## Crystals of space group R-3m: band gap, maximum zone-centre phonon frequency without LO shift and mean nearest-neighbour distance

The table lists the band gap, maximum zone-centre phonon frequency without LO shift and mean nearest-neighbour distance of 15 crystals of space group R-3m. All values were calculated with r2SCAN+D3(BJ) in VASP.

```
crystal     band gap (eV)  max. phonon at Γ, no LO shift (cm⁻¹)  mean nearest-neighbour distance (Å)
As                   0.00                                259.22                               2.5152
Sb4Se3               0.00                                201.52                               2.8534
CuS2                 0.00                                290.27                               2.3239
In2Te3               0.00                                154.99                               2.9332
MgTe                 2.51                                260.69                               2.7792
As2Te2Se             0.61                                226.36                               2.7995
Bi2S3                1.01                                270.83                               2.7731
Cs2O                 1.51                                279.78                               2.8479
CuO2                 0.00                                505.80                               1.9189
P2Te2Se              0.33                                330.80                               2.6977
CdCl2                4.11                                234.14                               2.6420
ZrTe2                0.00                                224.65                               2.9023
Bi2Te2Se             0.52                                155.76                               3.0524
BeTe                 2.21                                476.38                               2.4500
La2SeCl2F2           3.07                                323.51                               2.6839
```

At 505.80 cm⁻¹, the maximum zone-centre phonon frequency without LO shift of CuO2 is the highest in the set. The maximum zone-centre phonon frequency without LO shift of In2Te3 is the lowest, at 154.99 cm⁻¹. Where the maximum zone-centre phonon frequency without LO shift is higher, the mean nearest-neighbour distance is usually smaller. The tendency does not hold for Cs2O and CdCl2. Although the maximum zone-centre phonon frequency without LO shift of Cs2O is higher (279.78 cm⁻¹ against 234.14 cm⁻¹), its mean nearest-neighbour distance is larger (2.8479 Å against 2.6420 Å).